A table of crystals of three elements with their net spin moments per atom

Below are the net spin moments per atom of 8 crystals of three elements. We calculated them with LDA (VWN), using FLEUR. Before these calculations, each crystal structure had been relaxed with rVV10. Mean atomic mass comes from the chemical formula alone. No calculation was needed for it.

| crystal | structure | mean atomic mass (u) | net moment per atom (μB) |
|---|---|---|---|
| Re2SeS3 | P3m1 | 91.26 | 0.000 |
| Mn2PI | P3m1 | 66.94 | 0.017 |
| Mn2PBr | P3m1 | 55.19 | 0.053 |
| VSnS4 | C2/m | 49.65 | 0.087 |
| HfVS4 | C2/m | 59.61 | 0.165 |
| Co2CCl2 | P-3m1 | 40.16 | 0.284 |
| V2Ge2Te5 | P-3m1 | 98.35 | 0.455 |
| CrSiTe3 | R-3 | 92.58 | 0.600 |

CrSiTe3 has the largest net spin moment per atom in the table, at 0.600 μB. Re2SeS3 has the smallest net spin moment per atom, at 0.000 μB. The mean atomic mass says little about the net spin moment per atom here. The two do not follow each other in any clear way.

Split the table in two. The 3 crystals that contain sulfur have a mean net spin moment per atom of 0.084 μB. The others have a mean of 0.282 μB. Re2SeS3 has a mean atomic mass of 91.26 u, and CrSiTe3 one of 92.58 u. That is nearly the same. Yet the net spin moment per atom is 0.000 μB for Re2SeS3 and 0.600 μB for CrSiTe3.